Using rVV10 in VASP, we computed the minimum direct gaps of 9 crystals that contain sulfur. The table summarizes what came out. The mean atomic mass in the table is not a calculated result. It follows directly from the formula.

| crystal | structure | mean atomic mass (u) | minimum direct gap (eV) |
|---|---|---|---|
| Sn4TeSeSO | Pm | 91.2 | 0.8 |
| SnSeS | P-3m1 | 76.6 | 0.5 |
| Sn4Se3S | Pm | 93.0 | 0.9 |
| PtSO | P3m1 | 81.0 | 1.1 |
| Hf3Se2S4 | P-3m1 | 91.3 | 1.3 |
| GaGeSnSbS5 | P3m1 | 60.3 | 0.5 |
| KYS2 | R-3m | 48.0 | 2.9 |
| As2H2C9S2Cl2 | P-1 | 23.2 | 0.9 |
| W2TeS3 | P3m1 | 98.6 | 0.9 |

The 4 crystals that contain tin have a mean minimum direct gap of 0.7 eV. The others average 1.4 eV. No clear trend links minimum direct gap to mean atomic mass in this set of crystals.